The table below lists the Debye temperature and maximum zone-centre phonon frequency without LO shift of 7 crystals that contain cadmium, as calculated with SevenNet-0 in SevenNet 0.13.0. The mean atomic mass given in the table was not a result of the calculations but followed from the chemical formula. Not all of these crystals were necessarily accessible in practice. The calculations did not address this, and some structures were purely hypothetical.

| crystal | mean atomic mass (u) | elastic Debye temperature (K) | max. phonon at Γ, no LO shift (cm⁻¹) |
|---|---|---|---|
| Cd2SiGeN4 (Pc) | 47.7 | 474.85 | 818.87 |
| Ba3V2CdO9 (P-3m1) | 51.4 | 379.03 | 760.66 |
| HfCdN2 (P3m1) | 79.7 | 313.65 | 577.58 |
| ZnCd2O3 (P-6m2) | 56.4 | 270.92 | 457.13 |
| CaZn6CdS8 (P-42m) | 50.1 | 281.13 | 314.16 |
| Mg3CdTe2S2 (Cmm2) | 63.1 | 211.68 | 285.42 |
| Cd4Hg4SeS7 (Pm) | 97.2 | 164.80 | 269.87 |

On the whole, where the Debye temperature was higher, the maximum zone-centre phonon frequency without LO shift was higher too. One exception was CaZn6CdS8, whose Debye temperature of 281.13 K was higher than the 270.92 K of ZnCd2O3, while its maximum zone-centre phonon frequency without LO shift, 314.16 cm⁻¹, was lower than that of ZnCd2O3, 457.13 cm⁻¹.